Calculations with PBE in CP2K gave the surface energy and density of states near the Fermi level of 19 films that contain titanium, which are listed here.

| crystal | crystal structure | film | surface energy (J/m²) | DOS within 0.2 eV of the Fermi level (states/eV per atom) |
|---|---|---|---|---|
| Ti2PBr(11-20) | P-6m2 | 8.4 Å | 0.912 | 0.85 |
| TiRu(110) | CsCl type | 10.9 Å | 2.579 | 0.70 |
| Ti3Nb(100) | I4/mmm | 4.0 Å | 1.622 | 1.49 |
| HfTiSi2(110) | Pmc2_1 | 9.0 Å | 2.119 | 0.73 |
| HfTi3N4(110) | P4/mmm | 4.3 Å | 1.369 | 0.56 |
| TiIrSi2(100) | Pmn2_1 | 7.9 Å | 1.321 | 0.58 |
| Ti4NbN5(100) | I4/m | 6.8 Å | 1.776 | 0.49 |
| Zr2Ti3N5(100) | C2/m | 13.5 Å | 2.550 | 0.41 |
| TiVC2(11-20) | R-3m | 7.5 Å | 3.222 | 0.36 |
| TiPdSi2(100) | P2_1/m | 9.7 Å | 1.282 | 0.53 |
| TiCu(11-20) | WC type | 5.4 Å | 1.537 | 1.32 |
| ZrTiN2(110) | P4/mmm | 4.5 Å | 1.317 | 0.55 |
| ZrTiSi4(110) | F222 | 8.6 Å | 2.000 | 0.62 |
| TiTaW2(010) | Cmm2 | 9.2 Å | 2.630 | 1.32 |
| TiIrO4(010) | Cmmm | 9.8 Å | 0.848 | 0.51 |
| HfTi2N3(001) | Immm | 13.7 Å | 2.638 | 0.39 |
| TiAl4Mo(100) | P2/m | 12.2 Å | 1.633 | 0.52 |
| TiTaSiGe(010) | Cm | 3.6 Å | 1.717 | 1.01 |
| Ti2Nb5(110) | C2/m | 4.5 Å | 2.125 | 1.48 |

Sorting by the density of states near the Fermi level does not bring the surface energy into any recognizable order. The mean density of states near the Fermi level is 1.15 states/eV per atom among the 3 crystals that contain niobium and 0.69 states/eV per atom among the others.